# Computed formation energy, mean nearest-neighbour distance and minimum direct gap across crystals of space group I4/mmm

The table below lists the formation energy, mean nearest-neighbour distance and minimum direct gap of 6 crystals of space group I4/mmm, calculated with PBE in VASP.

| crystal | formation energy (eV/atom) | mean nearest-neighbour distance (Å) | minimum direct gap (eV) |
|---|---|---|---|
| Nb2O5 | -2.61 | 1.9168 | 1.0 |
| Zr2N2O | -2.16 | 2.0494 | 1.9 |
| K2La2Ti3O10 | -3.05 | 2.0817 | 2.2 |
| Cd4CCl4 | -0.28 | 2.6098 | 0.8 |
| Na4LiBr5 | -1.63 | 2.8976 | 4.1 |
| Pb3SeS2 | -0.55 | 2.9950 | 0.4 |

Formation energy ranges from -3.05 eV/atom for K2La2Ti3O10 up to -0.28 eV/atom for Cd4CCl4. As a general tendency, a larger mean nearest-neighbour distance goes with a higher formation energy in this table.

Against the tendency, K2La2Ti3O10 shows a larger mean nearest-neighbour distance than Nb2O5 (2.0817 Å vs. 1.9168 Å), while its formation energy is lower (-3.05 eV/atom vs. -2.61 eV/atom). The 3 crystals that contain oxygen have a mean formation energy of -2.61 eV/atom. The others average -0.82 eV/atom.